Data on band gap, density and mean nearest-neighbour distance for crystals that contain sulfur

We report the calculated band gap, density and mean nearest-neighbour distance of 14 crystals that contain sulfur. All values come from r2SCAN runs in GPAW.

```
crystal,band gap (eV),density (g/cm³),mean nearest-neighbour distance (Å)
Ni3Pb2S2 (R-3m),0.000,8.76,2.3493
Hg3TeSeS (P3m1),0.000,7.63,2.6582
InTl3S4 (I422),0.417,6.77,2.7692
CuHgSeS (P3m1),0.000,6.76,2.4011
Y2NbTe2S (P-3m1),0.000,6.39,2.7935
ZnSn2Pb3S6 (P4mm),0.414,6.21,2.6339
CdS (rock salt),0.726,5.92,2.7259
Zn2CdHgS4 (Cm),1.316,5.29,2.3825
NaBiS2 (R-3m),1.788,5.14,2.8607
Zn2TeS (P6_3mc),0.802,5.08,2.4116
InAgS2 (I-42d),0.798,4.84,2.4998
Mg3HgSe2S2 (P3m1),1.609,4.05,2.5052
SrGeTeS6 (P312),0.417,3.55,2.4643
MgCr2S4 (spinel),1.663,3.23,2.4244
```

ZnSn2Pb3S6 (band gap 0.414 eV, density 6.21 g/cm³) and SrGeTeS6 (band gap 0.417 eV, density 3.55 g/cm³) match in band gap but not in density. In most cases, the density is lower where the band gap is larger. Compared with SrGeTeS6, Zn2CdHgS4 has a larger band gap, 1.316 eV against 0.417 eV, and nevertheless a higher density, 5.29 g/cm³ against 3.55 g/cm³.